**Computed elastic constant C11, elastic constant C12 and volume per atom of crystals of space group P4mm**

Listed here are 9 crystals of space group P4mm together with their elastic constant C11, elastic constant C12 and volume per atom, each obtained from a SevenNet-0 calculation in SevenNet.

| crystal | C11 (GPa) | C12 (GPa) | volume per atom (Å³) |
|---|---|---|---|
| Ca2Al3As3 | 65 | 44.85 | 21.225 |
| NaSnO3 | 81 | 39.34 | 15.446 |
| LiSnO3 | 185 | 48.04 | 13.712 |
| Ga4NiCu4Pt | 123 | 131.31 | 13.645 |
| HfW2MoN2 | 336 | 245.42 | 12.650 |
| FeCo2Pd | 156 | 21.52 | 12.340 |
| MnFeNi9Pt | 246 | 173.98 | 11.412 |
| TiNbCr2C2 | 342 | 261.45 | 11.012 |
| TiTaCr2C2 | 342 | 259.00 | 10.957 |

As a rule, though with exceptions, a crystal whose elastic constant C11 is higher has a smaller volume per atom. Not every pair follows it, however. For LiSnO3 the elastic constant C11 is 185 GPa and for Ga4NiCu4Pt it is 123 GPa, so LiSnO3 has the higher elastic constant C11, but its volume per atom of 13.712 Å³ is larger than the 13.645 Å³ found for Ga4NiCu4Pt. Of the crystals in the table, Ca2Al3As3 has the largest volume per atom, at 21.225 Å³, and TiTaCr2C2 has the smallest, at 10.957 Å³.